Calculated quantities: distance to the site's neighbours and change in volume per atom. Set: 11 point defects in crystals that contain barium. Method: PET-OMat-S. Program: UPET.

| crystal | crystal structure | defect | mean distance to neighbours (Å) | change in volume (%) |
|---|---|---|---|---|
| Ba2ZrSnO6 | P4/mmm | P-doped, cell of 40 atoms | 2.425 | 3.884 |
| Ba2ZrTiO6 | P4mm | As-doped, cell of 40 atoms | 2.428 | 3.291 |
| BaSnO3 | cubic perovskite | 4.17% S | 2.344 | 3.244 |
| BaCaTi2O6 | Amm2 | Cs-doped, cell of 40 atoms | 2.967 | 1.384 |
| Ba3BPO3 | P6_3/mmc | Ge-doped, cell of 48 atoms | 3.543 | 0.943 |
| BaCu2O2 | I4_1/amd | 12.5% H | 1.612 | 0.673 |
| BaZn2P2 | I4/mmm | 10% Ga | 2.445 | 0.191 |
| BaGe2PbO6 | P4/mmm | 12.5% Al | 1.996 | -0.648 |
| Ba6Bi3O2 | I4/mmm | Si-doped, cell of 33 atoms | 3.585 | -1.197 |
| Ba2LaRuO6 | R-3 | Ca-doped, cell of 40 atoms | 2.327 | -1.605 |
| BaLa2MnS5 | I4/mcm | Zr-doped, cell of 36 atoms | 2.823 | -2.349 |

The largest value of change in volume per atom is found for P-doped Ba2ZrSnO6, the smallest for Zr-doped BaLa2MnS5. The two values are 3.884 % and -2.349 %. Change in volume per atom and distance to the site's neighbours do not follow each other in any evident way here.